Calculated effective electron mass and minimum direct gap of crystals that contain tin

The 14 crystals that contain tin in the table below were calculated with LDA in SIESTA 5.4.2, and for each we give the effective electron mass and minimum direct gap. All structures were taken from an earlier relaxation with rev-vdW-DF2.

| crystal | structure | electron mass (mₑ) | minimum direct gap (eV) |
|---|---|---|---|
| ZrSnF6 | P2/c | 1.34 | 4.0 |
| ZnSnTe2 | R3m | 0.29 | 0.6 |
| GeSnO2 | Cmc2_1 | 0.44 | 2.0 |
| GeSnPI | Pmn2_1 | 0.25 | 1.0 |
| MgSnO2 | Cm | 0.46 | 2.0 |
| ZnSnO2 | C2/m | 0.15 | 0.8 |
| ZnSnO2 | P2_1/m | 0.44 | 1.4 |
| CdGeSn2O4 | Cm | 0.57 | 1.3 |
| Ge3SnSe4 | Pm | 0.22 | 0.8 |
| MgSn3O4 | Cm | 0.38 | 1.3 |
| ZnSn3O4 | P4mm | 0.53 | 1.6 |
| ZnSn5O6 | P4mm | 0.39 | 1.4 |
| MgSn5O6 | P4mm | 0.40 | 1.4 |
| ZnSnO2 | P4mm | 0.34 | 1.9 |

At the top end of the minimum direct gap values sits ZrSnF6 with 4.0 eV. At the bottom end is ZnSnTe2 with 0.6 eV. As a rule, though not a strict one, the minimum direct gap increases along with the effective electron mass. One departure concerns CdGeSn2O4 and ZnSnO2 (P4mm). With 0.57 mₑ, CdGeSn2O4 has a larger effective electron mass than ZnSnO2 (P4mm) with 0.34 mₑ, but its minimum direct gap is smaller: 1.3 eV compared with 1.9 eV.